**Outward shift of the neighbours and maximum shift of a host atom of point defects in crystals that contain scandium**

Each of the 11 point defects in crystals that contain scandium in the table was calculated with PET-OMat-S in UPET 0.3.1, and the columns give the outward shift of the neighbours and maximum shift of a host atom that came out.

| crystal | crystal structure | defect | mean outward shift of neighbours (Å) | max. shift of a host atom (Å) |
|---|---|---|---|---|
| Y2Sc3InN6 | Cm | Y-on-Sc antisite (site 3 of 3), cell of 24 atoms | 0.06 | 0.076 |
| ScNbSi2O8 | I-4m2 | Nb-on-Si antisite (site 2 of 2), cell of 36 atoms | 0.19 | 0.196 |
| YSc2N3 | C2/m | Y vacancy, cell of 23 atoms | 0.10 | 0.131 |
| Sc2AsPO8 | I-4m2 | As-on-Sc antisite (site 2 of 2), cell of 36 atoms | 0.04 | 0.166 |
| ScAlGa2N4 | R3m | Al-on-Ga antisite (site 1 of 2), +0.8% biaxial strain in the (0001) plane, cell of 32 atoms | -0.04 | 0.042 |
| ScAl3 | Cu3Au type | Sc-on-Al antisite, cell of 32 atoms | 0.03 | 0.087 |
| Sc5Al3N8 | Cmm2 | Sc-on-Al antisite (site 1 of 2), cell of 32 atoms | 0.07 | 0.081 |
| Sc2InN3 | Immm | Sc-on-In antisite, cell of 30 atoms | -0.06 | 0.079 |
| ScZn | CsCl type | Zn-on-Sc antisite, cell of 32 atoms | -0.05 | 0.059 |
| ScAl3Ga2N6 | Cm | N vacancy (site 3 of 6), cell of 35 atoms | -0.01 | 0.116 |
| Sc2GaInO6 | R3 | Sc vacancy (site 2 of 2), cell of 39 atoms | 0.23 | 0.400 |

There is a tendency in the table: a larger maximum shift of a host atom mostly comes with a larger outward shift of the neighbours. An example that breaks the trend is the N vacancy in ScAl3Ga2N6, which has a larger maximum shift of a host atom than the Y-on-Sc antisite in Y2Sc3InN6 (0.116 Å and 0.076 Å) but an outward shift of the neighbours that is smaller (-0.01 Å and 0.06 Å). Likewise, the As-on-Sc antisite in Sc2AsPO8 has a larger maximum shift of a host atom than the Sc-on-Al antisite in Sc5Al3N8 (0.166 Å and 0.081 Å), whereas its outward shift of the neighbours, 0.04 Å, is smaller than the 0.07 Å of the Sc-on-Al antisite in Sc5Al3N8.